For this part of the work we calculated the density of states near the Fermi level and work function of 17 films that contain germanium, using PBEsol as implemented in GPAW 26.7.0, and the results are collected in the table below. Before these calculations, the crystal structures had been relaxed with PBE.

| crystal | crystal structure | film | DOS within 0.2 eV of the Fermi level (states/eV per atom) | work function (eV) |
|---|---|---|---|---|
| Rh3SiGe2(100) | – | 9 Å, Si at the surface | 0.614 | 4.95 |
| Pt2W10Si15Ge3(010) | – | 12 Å, Pt at the surface | 0.471 | 4.88 |
| Pt2SiGe(100) | Pmn2_1 | 7.3 Å | 0.432 | 4.81 |
| Pd2W10Si15Ge3(010) | – | 12 Å, Pd at the surface | 0.478 | 4.76 |
| RhGe(100) | – | 9 Å, Ge at the surface | 0.677 | 4.73 |
| Ta5Ge2As3(100) | – | 9 Å, Ge at the surface | 0.638 | 4.68 |
| ZnAuGe2(100) | Pmn2_1 | 8.0 Å | 0.337 | 4.62 |
| Pd2SiGe(100) | Pmn2_1 | 7.0 Å | 0.357 | 4.60 |
| NiPdGe2(100) | Pmn2_1 | 5.3 Å | 0.456 | 4.46 |
| Ta2NbGe6(001) | C222 | 6.8 Å | 0.951 | 4.45 |
| CaAl2Ge2(10-11) | P-3m1 | 13.0 Å | 0.071 | 4.23 |
| TiGe2(001) | Fddd | 11.0 Å | 0.749 | 4.23 |
| LaPt2SiGe(100) | P4/nmm | 8.7 Å | 0.376 | 4.11 |
| TiNi4Si2Ge(001) | – | 12 Å, Ti at the surface | 0.663 | 3.91 |
| ScAuGe(100) | P4/nmm | 7.1 Å | 0.716 | 3.77 |
| Mg5Ge(10-10) | R32 | 6.3 Å | 0.446 | 3.76 |
| SrNi2Ge2(100) | I4/mmm | 6.3 Å | 0.494 | 3.74 |

The density of states near the Fermi level and the work function do not appear to be connected in any clear way for these crystals. Of all the entries, Ta2NbGe6(001) shows the highest density of states near the Fermi level, namely 0.951 states/eV per atom, and CaAl2Ge2(10-11) the lowest, namely 0.071 states/eV per atom.